Calculated mean nearest-neighbour distance, band gap and net spin moment per atom of crystals that contain oxygen

For 10 crystals that contain oxygen, the table lists the mean nearest-neighbour distance, band gap and net spin moment per atom as computed with PBEsol. I ran all calculations in Quantum ESPRESSO.

| crystal | structure | mean nearest-neighbour distance (Å) | band gap (eV) | net moment per atom (μB) |
|---|---|---|---|---|
| ZnCr2O4 | spinel | 1.97 | 0.809 | 0.86 |
| TiNbO4 | P4/mmm | 2.11 | 0.000 | 0.16 |
| HfVO4 | Pc | 1.90 | 0.000 | 0.17 |
| V2FeCuO7 | C2 | 1.76 | 0.000 | 0.45 |
| HfTi2WO8 | Pmmm | 1.98 | 0.000 | 0.08 |
| Sr2TaRuO6 | P4/mmm | 2.11 | 0.000 | 0.10 |
| Li2MnFeO4 | P2 | 1.98 | 0.000 | 0.00 |
| TaNbV2O8 | C222 | 1.97 | 0.000 | 0.31 |
| Ba2MnMoO6 | Fm-3m | 2.14 | 0.000 | 0.35 |
| Na2MnO2 | P-3m1 | 2.18 | 0.000 | 0.83 |

I find the largest mean nearest-neighbour distance for Na2MnO2 and the smallest for V2FeCuO7, at 2.18 Å and 1.76 Å respectively. Sorting the crystals by band gap reveals no clear pattern in the mean nearest-neighbour distance.